## Single layers that contain oxygen: net spin moment per atom and mean nearest-neighbour distance

The table lists net spin moment per atom and mean nearest-neighbour distance for 7 single layers that contain oxygen. All values were calculated with r2SCAN+rVV10 in the unnamed plane-wave code.

```
crystal       net moment per atom (μB)  mean nearest-neighbour distance (Å)
MnCrAl2Cl4O4                      0.58                                2.027
VCrCl2O2                          0.83                                2.093
CoMoTeO6                          0.33                                1.846
CrClO                             1.00                                2.089
NiIClO8                           0.18                                1.644
Cr2InFeI4O4                       0.92                                2.260
Cr2InFeCl4O4                      0.92                                2.136
```

A larger net spin moment per atom mostly goes with a larger mean nearest-neighbour distance in this table. Compare CrClO with Cr2InFeI4O4. CrClO has the larger net spin moment per atom (1.00 μB against 0.92 μB), but its mean nearest-neighbour distance is smaller (2.089 Å against 2.260 Å). The largest net spin moment per atom is that of CrClO, at 1.00 μB. The smallest net spin moment per atom is that of NiIClO8, at 0.18 μB.